# Crystals of three elements compared by maximum atomic spin moments

The following table collects calculated maximum atomic spin moments for 9 crystals of three elements. We obtain them with PBE in FLEUR. A relaxation with PBEsol precedes these calculations and supplies the structures. The mean atomic mass in the table follows from the formula rather than from the calculations.

```
crystal                    max. spin moment of an atom (μB)  mean atomic mass (u)
Gd2AuSn4 (P-4m2)                                      6.963                140.90
FeCo3Pd2 (P3m1)                                       2.873                 74.25
Fe4Ni3Pt (C2/m)                                       2.662                 74.32
Co4AgPd3 (R-3m)                                       1.877                 82.86
MgGa6Fe6 (P6/mmm)                                     1.864                 59.82
BaCrO3 (cubic perovskite)                             1.767                 47.46
Mn3Fe3Ge2 (P-6m2)                                     1.668                 59.70
Co2Rh3Ru7 (P-62m)                                     0.593                 94.51
TiCo8W3 (P-4m2)                                       0.288                 89.24
```

Across the table, the maximum atomic spin moment and the mean atomic mass vary without any evident connection. The smallest maximum atomic spin moment belongs to TiCo8W3 (0.288 μB), the largest maximum atomic spin moment to Gd2AuSn4 (6.963 μB).